Crystals of space group I4/mmm: linear thermal expansion coefficient at 300 K and Poisson's ratio

For 12 crystals of space group I4/mmm, linear thermal expansion coefficient at 300 K and Poisson's ratio were computed. The method was PET-OMAD-S, and the program was UPET. The table shows the results.

```
crystal   linear thermal expansion at 300 K (×10⁻⁶/K)  Poisson's ratio
SrCo2Si2                                         10.5             0.19
Al2Ru                                             8.9             0.23
NbGa3                                            16.0             0.26
Ba2SnO4                                          11.9             0.29
LaNi2Si2                                         12.1             0.29
Hf2Cd                                            25.0             0.29
YNi2B2C                                           6.4             0.30
KCu2Se2                                          28.1             0.31
Sc2AlIn5                                         18.9             0.32
LuOs2Si2                                          8.0             0.32
TiW2                                              5.8             0.36
InPd3                                            14.3             0.36
```

In this table, the Poisson's ratio does not follow the linear thermal expansion coefficient at 300 K in any clear way.